The table below collects the shear modulus, elastic constant C33 and transverse speed of sound of 16 crystals of space group I4/mmm, all of them calculated with EAM in LAMMPS 22 Jul 2025.

```
crystal,shear modulus (GPa),C33 (GPa),transverse speed of sound (km/s)
TiMo8,113.2,408.95,3.446
TiW2,113.6,304.71,2.842
TiMo2,96.1,289.40,3.413
TaNi3,86.6,276.81,2.632
MgPd2Pt5,54.3,265.34,1.810
CoPd8,55.8,243.92,2.186
Ta8Co,56.9,241.12,1.881
Ta8Pd,63.2,239.74,1.989
Fe3Co2,71.0,224.24,2.927
TaPd8,33.0,195.56,1.620
FeCo2Ni,56.2,183.65,2.553
Fe3Pd2,47.8,175.25,2.196
Cu4Ag5,35.2,144.32,1.911
Fe5Cu3,32.5,140.03,1.995
Al3Ag,26.6,122.15,2.381
Cu2Pb,22.5,106.03,1.472
```

Among these crystals the transverse speed of sound is highest for TiMo8, at 3.446 km/s, and lowest for Cu2Pb, at 1.472 km/s. The shear modulus and the transverse speed of sound tend to go together: where the shear modulus is higher, the transverse speed of sound is mostly higher as well.

A departure from this tendency is seen for Ta8Co and Al3Ag. Of the two, Ta8Co has the higher shear modulus, 56.9 GPa compared with 26.6 GPa, whereas its transverse speed of sound, 1.881 km/s, is lower than the 2.381 km/s of Al3Ag. Among the 3 crystals that contain titanium, the transverse speed of sound is 3.234 km/s on average, while the remaining crystals give a mean of 2.119 km/s.